Crystals of space group Pm: computed band gaps

The table below lists the band gaps of 8 crystals of space group Pm, calculated with PBE+D3(BJ) in GPAW. The crystal structures had been relaxed beforehand with PBEsol, a different method from the one used here. The column with the mean atomic mass is derived from the formula, not from the calculated results.

```
crystal     mean atomic mass (u)  band gap (eV)
SiGe5N8                     35.9           2.53
Al5GaP6                     32.5           1.59
Al5GaAs6                    54.5           1.44
AlGaIn2O6                   42.2           1.36
Al5GaSb6                    77.9           0.89
Cd8Se7S                     92.8           0.68
AlInSbAs                    84.6           0.00
AlGaIn6As8                  86.6           0.00
```

A steady decrease in band gap is seen when one element is replaced by the next one down its group: Al5GaP6 1.59 eV, Al5GaAs6 1.44 eV, Al5GaSb6 0.89 eV. A larger band gap mostly goes together with a lower mean atomic mass in this table. An exception is found for Cd8Se7S and AlInSbAs: Cd8Se7S has the larger band gap of the two (0.68 eV against 0.00 eV), yet its mean atomic mass is higher (92.8 u against 84.6 u). A mean band gap of 0.45 eV is obtained for the 3 crystals that contain indium, compared with 1.43 eV for the others.